### Crystals of space group I4_1/amd: effective electron mass, electronic permittivity and maximum zone-centre phonon frequency without LO shift

This page collects the calculated effective electron mass, electronic permittivity and maximum zone-centre phonon frequency without LO shift of 6 crystals of space group I4_1/amd, obtained with PBEsol in VASP 6.6.1.

| crystal | electron mass (mₑ) | electronic relative permittivity | max. phonon at Γ, no LO shift (cm⁻¹) |
|---|---|---|---|
| LiAlO2 | 0.4 | 3.2 | 632.5 |
| NaAlS2 | 0.6 | 6.2 | 470.4 |
| LiScO2 | 0.7 | 4.3 | 509.9 |
| NaScO2 | 0.7 | 4.2 | 481.4 |
| KScO2 | 0.8 | 4.3 | 530.1 |
| LuNbO4 | 1.0 | 4.1 | 915.4 |

Of all entries, NaAlS2 has the highest electronic permittivity (6.2) and LiAlO2 the lowest electronic permittivity (3.2). In most cases, a crystal with a higher maximum zone-centre phonon frequency without LO shift has a lower electronic permittivity. KScO2 and NaScO2 are an exception. With 530.1 cm⁻¹ against 481.4 cm⁻¹, KScO2 has the higher maximum zone-centre phonon frequency without LO shift, yet its electronic permittivity of 4.3 is higher than the 4.2 of NaScO2. With one element replaced by the next in its group, the electronic permittivity follows no single direction: LiScO2 4.3, NaScO2 4.2, KScO2 4.3.